# Films that contain tin: work function and density of states near the Fermi level

Below you'll find work function and density of states near the Fermi level for 14 films that contain tin. These are calculated values (PBEsol, run in Quantum ESPRESSO).

\begin{tabular}{lrrrr}
\hline
crystal & crystal structure & film & work function (eV) & DOS within 0.2 eV of the Fermi level (states/eV per atom) \\
\hline
Zn2Ni3Sn2(001) & C2/m & 4.7 Å & 4.22 & 0.77 \\
WSnO4(100) & Cmmm & 3.4 Å & 7.07 & 0.74 \\
Sn2Pb3(0001) & – & 15 Å, Sn at the surface & 4.04 & 0.64 \\
Ni2AuSn(110) & – & 9 Å, Sn at the surface & 4.86 & 0.64 \\
CuSn(10-10) & NiAs type & 3.6 Å & 4.34 & 0.52 \\
Si3GeSn6Pb2(010) & – & 8 Å, Pb at the surface & 4.06 & 0.46 \\
Sr2CdSnP2(100) & – & 9 Å, Cd at the surface & 3.70 & 0.44 \\
AuPdSn8(010) & C222 & 11.5 Å & 4.09 & 0.44 \\
BaZn2Sn2(100) & – & 7 Å, Ba at the surface & 3.90 & 0.42 \\
RbSn3(0001) & – & 8 Å, Rb at the surface & 2.26 & 0.40 \\
InCu4Ag2Sn(100) & – & 9 Å, In at the surface & 4.65 & 0.40 \\
Pt4Si2GeSn(001) & – & 7 Å, Sn at the surface & 4.70 & 0.36 \\
Cu2AgSn(100) & – & 9 Å, Sn at the surface & 4.59 & 0.30 \\
Sn5Se2O8(100) & – & 12 Å, Se at the surface & 4.82 & 0.10 \\
\hline
\end{tabular}

As far as this table goes, the density of states near the Fermi level doesn't follow the work function in any consistent way. The highest density of states near the Fermi level here belongs to Zn2Ni3Sn2(001), at 0.77 states/eV per atom. The lowest density of states near the Fermi level belongs to Sn5Se2O8(100), at 0.10 states/eV per atom.